The table lists 7 crystals that contain carbon with their mean nearest-neighbour distance and formation energy. I calculated all values with PET-OMat-S in UPET.

| crystal | structure | mean nearest-neighbour distance (Å) | formation energy (eV/atom) |
|---|---|---|---|
| NbV2C | Cmcm | 2.254 | -0.36 |
| WMo2C3 | Cm | 2.198 | -0.20 |
| Mn3InC | Pm-3m | 2.121 | -0.05 |
| Si5Ge4PbC2 | Cm | 2.150 | 0.32 |
| SiBC | P-6m2 | 1.946 | 0.47 |
| SiC3 | Cc | 1.661 | 0.64 |
| SiPbC2 | P6_3mc | 1.985 | 0.85 |

Of all entries, SiPbC2 shows the highest formation energy, 0.85 eV/atom. At the other end is NbV2C, with -0.36 eV/atom. Crystals with a larger mean nearest-neighbour distance mostly have a lower formation energy, though not in every case. I note an exception in Si5Ge4PbC2 and Mn3InC. The mean nearest-neighbour distance is 2.150 Å for Si5Ge4PbC2 and 2.121 Å for Mn3InC, and the formation energy is 0.32 eV/atom and -0.05 eV/atom, so the formation energy of Si5Ge4PbC2 is higher. The crystals that contain silicon, 4 in number, average 0.57 eV/atom in formation energy, while the rest average -0.20 eV/atom.